Listed below are the band gap, surface energy relative to the bulk and H2 and ionisation energy of 11 films with (110) faces. All values were obtained from calculations with PBE in VASP 6.6.1.

```
crystal       crystal structure              film  band gap (eV)  surface energy against bulk and H2 (J/m²)  ionisation energy (eV)
Si2Sn(110)                 Imma   7.7 Å, H-capped            1.5                                        0.1                   4.942
SiGe2Sn(110)              I-42d   6.3 Å, H-capped            1.2                                        0.3                   4.722
SiGeSn2(110)               C2/m  18.3 Å, H-capped            0.3                                        0.4                   4.537
Ge5Sn(110)                 C2/m   7.9 Å, H-capped            1.3                                        0.4                   4.835
GeSn(110)           zinc blende   6.6 Å, H-capped            0.8                                        0.4                   4.667
C(110)                  diamond   8.8 Å, H-capped            2.1                                       -0.8                   3.130
SiSn(110)           zinc blende   4.3 Å, H-capped            1.9                                        0.3                   5.007
SiC(110)            zinc blende   6.2 Å, H-capped            2.5                                       -0.1                   5.161
SiGe(110)           zinc blende   4.0 Å, H-capped            2.2                                        0.2                   5.042
SnC(110)            zinc blende   9.0 Å, H-capped            1.7                                       -0.2                   4.541
Si(110)                    Ia-3   4.7 Å, H-capped            2.1                                        0.1                   5.056
```

The mean surface energy relative to the bulk and H2 is -0.4 J/m² among the 3 crystals that contain carbon and 0.3 J/m² among those that do not. As a rule, the crystals with the larger band gap are those with the lower surface energy relative to the bulk and H2. SiGe(110) and SnC(110) run against this tendency. Although SiGe(110) has the larger band gap (2.2 eV, compared with 1.7 eV for SnC(110)), its surface energy relative to the bulk and H2 of 0.2 J/m² is higher than the -0.2 J/m² of SnC(110). A further exception is given by SiSn(110) and Si2Sn(110). The larger band gap is found for SiSn(110) (1.9 eV against 1.5 eV), yet its surface energy relative to the bulk and H2 (0.3 J/m²) is higher than that of Si2Sn(110) (0.1 J/m²).